# Summary of computed density of states near the Fermi level and volume per atom for crystals of space group P6/mmm

The table lists the density of states near the Fermi level and volume per atom of 9 crystals of space group P6/mmm, calculated with PBE+D3 in CP2K. Unlike the other columns, the mean atomic mass was derived from the chemical formula rather than from the calculations.

```
crystal  DOS within 0.2 eV of the Fermi level (states/eV per atom)  mean atomic mass (u)  volume per atom (Å³)
KAu2                                                          0.21                   144                26.942
CsAu2                                                         0.21                   176                33.636
RbC8                                                          0.24                    20                13.700
NaAu2                                                         0.24                   139                18.586
BaC2                                                          0.24                    54                12.520
CaGa2                                                         0.45                    60                22.216
BaAs2                                                         0.48                    96                28.288
BaTl2                                                         0.81                   182                35.156
LaZn2                                                         0.84                    90                22.122
```

When the crystals were compared pairwise, the one with the higher mean atomic mass usually also had the larger volume per atom. For NaAu2 and CaGa2, the relation was reversed: NaAu2 had the higher mean atomic mass (139 u, compared with 60 u), yet its volume per atom (18.586 Å³) was smaller than that of CaGa2 (22.216 Å³).